## Band gaps of crystals of space group R-3m that contain oxygen

For 7 crystals of space group R-3m that contain oxygen, the band gaps were calculated with revPBE, using SIESTA. The values are given in the table below. Relaxation of the crystal structures had been carried out with PBEsol in advance. It should be noted that the mean atomic mass is taken from the formula rather than from the calculations.

```
crystal  band gap (eV)  mean atomic mass (u)
LiAlO2            6.48                 16.48
NaAlO2            5.14                 20.49
NiO               1.01                 37.35
AlCuO2            0.59                 30.63
InCuO2            0.43                 52.59
CoPtO2            0.00                 71.50
LiMoO2            0.00                 33.72
```

For most entries, a larger band gap is accompanied by a lower mean atomic mass. An exception is found in InCuO2 and LiMoO2: InCuO2 has the larger band gap of the two (0.43 eV against 0.00 eV), yet its mean atomic mass is higher than that of LiMoO2 (52.59 u against 33.72 u).